## Crystals that contain selenium and their calculated band gap, density, volume per atom and formation energy

The following data cover 11 crystals that contain selenium. For each crystal they give the band gap, density, volume per atom and formation energy, calculated with r2SCAN in GPAW.

| crystal | structure | band gap (eV) | density (g/cm³) | volume per atom (Å³) | formation energy (eV/atom) |
|---|---|---|---|---|---|
| WMoSe6 | P4/mmm | 0.000 | 5.264 | 29.72 | 0.1650 |
| AgTeSe2 | I4/mmm | 0.000 | 6.981 | 23.39 | 0.0094 |
| Cd3PtTeSe3 | P4/mmm | 0.000 | 8.221 | 22.64 | −0.3888 |
| In2CuAuTe2Se2 | C2 | 0.000 | 6.500 | 28.85 | −0.3904 |
| Zn2SeS | Pmn2_1 | 2.193 | 4.792 | 20.95 | −0.9211 |
| MgCdTeSe | Pmm2 | 1.704 | 4.632 | 30.77 | −0.9436 |
| CsNbSe3 | cubic perovskite | 0.000 | 5.595 | 27.47 | −0.9710 |
| K5AgSe3 | P-62m | 1.451 | 2.747 | 36.29 | −1.0109 |
| K5CuSe3 | P-62m | 0.895 | 2.588 | 35.36 | −1.0144 |
| Zr3HfSe8 | P-43m | 0.838 | 6.275 | 23.90 | −1.2865 |
| Ca4Te3Se | P-4m2 | 3.043 | 3.425 | 37.70 | −1.7393 |

Crystals with a larger band gap tend to have a lower density. A counterexample is found in Zn2SeS and K5CuSe3. With 2.193 eV against 0.895 eV, Zn2SeS has the larger band gap. With 4.792 g/cm³ against 2.588 g/cm³, its density is still higher than that of K5CuSe3. The tendency also fails for Zr3HfSe8 and WMoSe6. Of the two, Zr3HfSe8 has the larger band gap, at 0.838 eV, while WMoSe6 has 0.000 eV. The density of Zr3HfSe8, at 6.275 g/cm³, is higher than that of WMoSe6, at 5.264 g/cm³.